## Band gap, ionisation energy and electron affinity of films that contain mercury

The table below lists the band gap, ionisation energy and electron affinity of 9 films that contain mercury, all of which I calculated with PBE in VASP. Before these calculations I relaxed the crystal structures with a different method, PBEsol.

| crystal | crystal structure | film | band gap (eV) | ionisation energy (eV) | electron affinity (eV) |
|---|---|---|---|---|---|
| CdHg2Te3(010) | Imm2 | 20.7 Å | 0.4 | 5.0 | 4.584 |
| ZnCd3HgTe5(010) | Cm | 9.1 Å | 1.3 | 5.1 | 3.826 |
| Hg2TeS(11-20) | R3m | 6.6 Å | 0.8 | 5.2 | 4.387 |
| HgSe(11-20) | wurtzite | 6.5 Å | 1.1 | 5.5 | 4.425 |
| CdHg2S3(11-20) | P3m1 | 4.2 Å | 1.5 | 5.6 | 4.117 |
| HgTe(110) | zinc blende | 9.2 Å | 0.6 | 4.8 | 4.211 |
| HgS(10-10) | P6_3mc | 3.6 Å | 0.8 | 5.0 | 4.199 |
| CdHgTeS(11-20) | R3m | 8.7 Å | 0.9 | 5.3 | 4.397 |
| CdHgSeS(11-20) | R3m | 8.5 Å | 1.1 | 5.6 | 4.517 |

Of the crystals listed, CdHg2S3(11-20) has the largest band gap, 1.5 eV, and CdHg2Te3(010) the smallest, 0.4 eV. On the whole, the band gap is larger where the ionisation energy is higher. The tendency does not hold for CdHgTeS(11-20) and ZnCd3HgTe5(010): with 5.3 eV the ionisation energy of CdHgTeS(11-20) is higher than the 5.1 eV of ZnCd3HgTe5(010), while the band gap of CdHgTeS(11-20), 0.9 eV, is smaller than that of ZnCd3HgTe5(010), 1.3 eV. Taking only the 5 crystals that contain tellurium, I get a mean band gap of 0.8 eV. For the rest the mean is 1.1 eV.